We look at the density of states near the Fermi level and maximum atomic spin moment of 10 point defects in crystals that contain tungsten. The numbers are calculated, not measured. The method is PBEsol, and the program is VASP 6.6.1.

```
crystal    crystal structure                                                       defect  DOS within 0.4 eV of the Fermi level (states/eV per atom)  max. spin moment of an atom (μB)
WSi2                  I4/mmm                                                     5.56% Fe                                                        0.3                              2.67
ReW6                    C2/m                                   Mn-doped, cell of 28 atoms                                                        0.6                              2.47
Ba2CoWO6               Fm-3m                                   Sb-doped, cell of 40 atoms                                                        0.3                              2.39
W4Mo                    Fmmm                                   Mn-doped, cell of 35 atoms                                                        0.6                              1.89
FeW3                   Fm-3m                                   Cu-doped, cell of 32 atoms                                                        0.7                              1.85
Co4WMo                 F-43m                          Co-on-Mo antisite, cell of 24 atoms                                                        1.5                              1.23
TaCo4W                 P-6m2                                                     4.17% Fe                                                        1.4                              1.23
W7Mo                   P-4m2                                                     14.3% Mn                                                        0.7                              1.09
TaCo6W                 P-6m2                                                     5.56% Pt                                                        0.9                              0.26
Ti2NbCo8W               Pmm2  Ti vacancy (next to 12 Co, 2 Nb and 2 Ti), cell of 23 atoms                                                        1.5                              0.15
```

Crystals with a larger maximum atomic spin moment mostly have a lower density of states near the Fermi level. This is a tendency, not a strict rule. An exception appears with the Co-on-Mo antisite in Co4WMo and TaCo6W with 5.56% Pt. Of the two, the Co-on-Mo antisite in Co4WMo has the larger maximum atomic spin moment: 1.23 μB versus 0.26 μB. Its density of states near the Fermi level, however, is higher: 1.5 states/eV per atom versus 0.9 states/eV per atom. Consider the 5 crystals that contain cobalt. Their density of states near the Fermi level averages 1.1 states/eV per atom. For all other crystals, the average is 0.6 states/eV per atom.